## Sheets that contain tellurium: ionisation energy, band gap and electron affinity

For each of 8 sheets that contain tellurium, the table gives the ionisation energy, band gap and electron affinity as calculated with vdW-DF-cx in SIESTA.

| crystal | form | ionisation energy (eV) | band gap (eV) | electron affinity (eV) |
|---|---|---|---|---|
| GeSnSb4Te8 | single layer | 4.75 | 0.633 | 4.1 |
| MoTeSe | 2 layers | 4.23 | 0.670 | 3.6 |
| GeBi2Te4 | 2 layers | 4.85 | 0.677 | 4.2 |
| Bi2TeSe2 | parallel, Se over Te | 5.65 | 0.745 | 4.9 |
| MnBi2Te4 | single layer | 4.84 | 0.840 | 4.0 |
| MoTe2 | single layer | 4.98 | 1.109 | 3.9 |
| GaTe | single layer | 5.25 | 1.582 | 3.7 |
| InTe | single layer | 5.42 | 1.662 | 3.8 |

Of all the entries, Bi2TeSe2 has the highest ionisation energy, at 5.65 eV. The lowest ionisation energy, 4.23 eV, is found for MoTeSe. The band gap and the ionisation energy broadly move together: crystals with a larger band gap generally have a higher ionisation energy. For MoTe2 and Bi2TeSe2 the order is different: MoTe2 has the larger band gap (1.109 eV versus 0.745 eV), while its ionisation energy (4.98 eV) is lower than that of Bi2TeSe2 (5.65 eV).